Table: band gap, mean nearest-neighbour distance and effective electron mass for crystals of four elements

Below are 11 crystals of four elements with their band gap, mean nearest-neighbour distance and effective electron mass, as calculated in GPAW 26.7.0 with LDA.

| crystal | structure | band gap (eV) | mean nearest-neighbour distance (Å) | electron mass (mₑ) |
|---|---|---|---|---|
| Lu2VAsO8 | I-4m2 | 3.560 | 1.7788 | 1.98 |
| Ca2TiSnO6 | I4/m | 3.378 | 2.0312 | 0.81 |
| KNa2CuO2 | I4mm | 1.658 | 2.0750 | 0.73 |
| AlGaCu2O4 | P-3m1 | 1.464 | 1.8586 | 0.56 |
| ZrHfNi2Sn2 | R3m | 0.471 | 2.5863 | 0.51 |
| W3MoSe7S | P3m1 | 0.715 | 2.4862 | 0.46 |
| ScAlGa2S6 | R3 | 0.848 | 2.3847 | 0.36 |
| K2Li2SeS | Imma | 2.929 | 2.7212 | 0.30 |
| LiAl2AgS4 | I-4 | 2.731 | 2.2925 | 0.30 |
| CsNaMgSe2 | P-4m2 | 1.334 | 2.8877 | 0.22 |
| BaCaSn2O6 | P4/mmm | 1.515 | 2.1644 | 0.22 |

There is a rough trend that the effective electron mass is smaller where the mean nearest-neighbour distance is larger. ZrHfNi2Sn2 and BaCaSn2O6 go the other way. Although the mean nearest-neighbour distance of ZrHfNi2Sn2 (2.5863 Å) is larger than that of BaCaSn2O6 (2.1644 Å), the effective electron mass of ZrHfNi2Sn2 (0.51 mₑ) is larger than that of BaCaSn2O6 (0.22 mₑ). In terms of mean nearest-neighbour distance, Lu2VAsO8 sits at the low end with 1.7788 Å and CsNaMgSe2 at the high end with 2.8877 Å.